**Table of substitution energy and density of states near the Fermi level for phosphorus-doped crystals**

This table contains calculated values of the substitution energy and density of states near the Fermi level for 14 phosphorus-doped crystals. The calculations were made with PBE in CP2K.

\begin{tabular}{lrrrr}
\hline
crystal & crystal structure & defect & substitution energy (eV) & DOS within 0.4 eV of the Fermi level (states/eV per atom) \\
\hline
Si4Ge3C & Amm2 & P-doped, cell of 32 atoms & -2.7 & 0.1 \\
Si5C & C2/m & P-doped, cell of 36 atoms & -1.2 & 0.1 \\
Si2GeC & P6\_3mc & P-doped, cell of 32 atoms & -0.9 & 0.2 \\
Si4GeC3 & P-43m & P-doped, cell of 32 atoms & -0.8 & 0.0 \\
NbSiC2 & P3m1 & P-doped, cell of 32 atoms & -0.4 & 0.3 \\
TaSiC2 & R3m & P-doped, cell of 28 atoms & -0.4 & 0.3 \\
Hf3As2S3 & P-62m & P-doped, cell of 24 atoms & -0.1 & 0.2 \\
Hf2S & P6\_3/mmc & P-doped, cell of 24 atoms & 0.3 & 0.3 \\
Hf3TiC4 & R-3m & P-doped, cell of 32 atoms & 0.3 & 0.2 \\
Co9S8 & Fm-3m & P-doped, cell of 34 atoms & 0.5 & 0.5 \\
Si3GeC2 & Cmc2\_1 & P-doped, cell of 24 atoms & 0.9 & 0.2 \\
NbMo2CN2 & P3m1 & P-doped, cell of 24 atoms & 1.1 & 0.4 \\
Nb2AlC & R-3m & P-doped, cell of 28 atoms & 1.4 & 0.6 \\
CoPdO2 & R-3m & P-doped, cell of 28 atoms & 2.9 & 0.5 \\
\hline
\end{tabular}

The density of states near the Fermi level mostly increases along with the substitution energy. This does not hold for P-doped Si3GeC2 and P-doped NbSiC2. The substitution energy of P-doped Si3GeC2 is higher, 0.9 eV against -0.4 eV, while its density of states near the Fermi level is lower, 0.2 states/eV per atom against 0.3 states/eV per atom. For the 7 crystals that contain silicon, the substitution energy averages -0.8 eV. The remaining crystals average 0.9 eV. With atoms exchanged with the pure elements as reference, the energies of the neutral defects are given.